All values in the table were calculated with PBEsol using VASP. They cover the mean nearest-neighbour distance and heat capacity at 300 K of 9 crystals that contain aluminium.

```
crystal           mean nearest-neighbour distance (Å)  isobaric heat capacity at 300 K (J/(K·mol of atoms))
NbAlRh2 (P4/mmm)                               2.6146                                                 23.56
TiAl4 (I4/mmm)                                 2.7926                                                 23.34
Al2NiCu (R3m)                                  2.4669                                                 23.67
Al2CoOs (P4/mmm)                               2.5353                                                 22.64
AlBP2 (P-4m2)                                  2.1105                                                 18.60
BaAlGeH (P3m1)                                 2.1480                                                 19.14
AlAg (I4_1/amd)                                2.8125                                                 25.08
Al2NiOs (P4/mmm)                               2.5448                                                 22.55
Al3InSb4 (R3m)                                 2.6844                                                 23.23
```

A higher heat capacity at 300 K mostly goes with a larger mean nearest-neighbour distance. Al2NiCu and Al3InSb4 do not follow this: Al2NiCu has the higher heat capacity at 300 K (23.67 J/(K·mol of atoms) against 23.23 J/(K·mol of atoms)), but its mean nearest-neighbour distance is smaller (2.4669 Å against 2.6844 Å).